Point defects in crystals that contain selenium compared by density of states near the Fermi level and maximum shift of a host atom

We start from 11 point defects in crystals that contain selenium. For each of them the table gives the density of states near the Fermi level and maximum shift of a host atom, calculated at the GFN1-xTB level with tblite 0.8.0.

| crystal | crystal structure | defect | DOS within 0.4 eV of the Fermi level (states/eV per atom) | max. shift of a host atom (Å) |
|---|---|---|---|---|
| Nb5Se4 | I4/m | Nb vacancy (12-fold site), cell of 26 atoms | 1.4 | 0.219 |
| TiMoSe2S2 | P-6m2 | Se-on-S antisite, cell of 24 atoms | 0.7 | 0.060 |
| NbWSe2S2 | – | Se-on-S antisite (next to 1 Nb and 2 W), sheet, cell of 36 atoms | 0.6 | 0.037 |
| ZrSeS | P6_3mc | Se interstitial, cell of 25 atoms | 0.6 | 1.145 |
| NbW2Se3S3 | – | W vacancy (site 2 of 2), sheet, cell of 26 atoms | 0.5 | 0.429 |
| PtSe2 | CdI2 type | Pt interstitial, −1.5% biaxial strain in the (0001) plane, cell of 28 atoms | 0.4 | 0.349 |
| TaMo3Se8 | – | Se vacancy (site 4 of 4), sheet, cell of 35 atoms | 0.4 | 0.281 |
| Zr2CuSe4 | spinel | Zr vacancy, cell of 27 atoms | 0.4 | 0.259 |
| TaWMo2Se8 | P-6m2 | W-on-Mo antisite, cell of 36 atoms | 0.3 | 0.038 |
| ZrSe3 | P2_1/m | Se vacancy (site 2 of 3), cell of 31 atoms | 0.2 | 1.167 |
| Pt3TeSe4S | Cm | S-on-Se antisite (site 2 of 4), cell of 27 atoms | 0.2 | 0.084 |

We looked for a link between the density of states near the Fermi level and the maximum shift of a host atom in this table and found none that is clear. If we take only the 3 crystals that contain niobium, we find a mean density of states near the Fermi level of 0.8 states/eV per atom, compared with 0.4 states/eV per atom for all others.